### Calculated volume per atom, longitudinal speed of sound and bulk modulus for crystals of three elements

Here we look at 11 crystals of three elements. For each one the table gives volume per atom, longitudinal speed of sound and bulk modulus, calculated with PET-OMAD-S using UPET.

| crystal | structure | volume per atom (Å³) | longitudinal speed of sound (km/s) | bulk modulus (GPa) |
|---|---|---|---|---|
| LuHO2 | Pmn2_1 | 10.852 | 4.82 | 105 |
| ZrSO | P2_13 | 15.218 | 6.37 | 136 |
| GaIn2N3 | P3m1 | 14.138 | 5.75 | 142 |
| Zr4ZnPt | C2/m | 19.524 | 4.30 | 114 |
| Mg3ZnO4 | Pm-3m | 9.469 | 8.55 | 173 |
| Cd3TeS2 | I-4m2 | 27.642 | 3.68 | 52 |
| Ag2SiO3 | Cmcm | 14.197 | 4.36 | 71 |
| Al2BP3 | Imm2 | 17.137 | 8.31 | 100 |
| BaCa3S4 | Pm-3m | 25.317 | 5.63 | 55 |
| LuNi2Sn | Heusler | 15.751 | 4.12 | 126 |
| MgHgTe2 | P-4m2 | 33.947 | 2.86 | 37 |

The largest volume per atom in this set belongs to MgHgTe2, and the smallest volume per atom belongs to Mg3ZnO4. Their values are 33.947 Å³ and 9.469 Å³. Sorting the rows by volume per atom reveals a pattern. Crystals whose volume per atom is larger tend to have a bulk modulus that is lower, though not in every case. ZrSO and LuHO2 go against this tendency. ZrSO has the larger volume per atom of the two (15.218 Å³ and 10.852 Å³), but its bulk modulus of 136 GPa is higher than that of LuHO2, which is 105 GPa. A useful pair is GaIn2N3 and Ag2SiO3. Their volume per atom is almost equal (14.138 Å³ and 14.197 Å³), but the bulk modulus is 142 GPa for GaIn2N3 and 71 GPa for Ag2SiO3. For the volume per atom, a mean of 12.434 Å³ holds for the 4 crystals that contain oxygen, and a mean of 21.922 Å³ for the others.